**Films that contain oxygen and their band gap, mean nearest-neighbour distance and ionisation energy**

The table lists band gap, mean nearest-neighbour distance and ionisation energy for 11 films that contain oxygen. All values were calculated with vdW-DF-cx in SIESTA.

```
crystal           crystal structure    film  band gap (eV)  mean nearest-neighbour distance (Å)  ionisation energy (eV)
Ba2SnO4(001)                 I4/mmm  13.3 Å            2.4                                2.270                    3.51
ZnO(001)                  rock salt  19.2 Å            1.0                                2.132                    4.90
Li2O(110)              antifluorite  13.1 Å            3.6                                2.002                    4.74
ZrO2(010)                    P2_1/c   5.2 Å            2.4                                1.987                    3.69
HfO2(100)                  P4_2/nmc   3.6 Å            3.9                                1.987                    6.09
Al2CuAgO4(11-20)              P-6m2   5.8 Å            1.2                                1.860                    4.97
TiO2(100)                      C2/m   5.9 Å            3.2                                1.844                    7.92
TiSiO4(010)                    Cmmm   9.4 Å            0.6                                1.832                    7.34
SiGeO4(010)                    Cmmm   9.3 Å            1.6                                1.818                    7.56
KCaCO3F(11-20)                P-6m2   5.2 Å            4.4                                1.790                    5.64
GeO2(100)                  P4_32_12  10.0 Å            2.9                                1.787                    8.37
```

As a rule, the entries with a larger mean nearest-neighbour distance are those with a lower ionisation energy. The trend does not hold for TiO2(100) and KCaCO3F(11-20). Although the mean nearest-neighbour distance of TiO2(100) is larger (1.844 Å versus 1.790 Å), its ionisation energy is higher (7.92 eV versus 5.64 eV). KCaCO3F(11-20) and GeO2(100) have nearly the same mean nearest-neighbour distance, 1.790 Å and 1.787 Å, but clearly different ionisation energies, 5.64 eV and 8.37 eV. GeO2(100) and Ba2SnO4(001) mark the two ends of the range in ionisation energy, with 8.37 eV and 3.51 eV.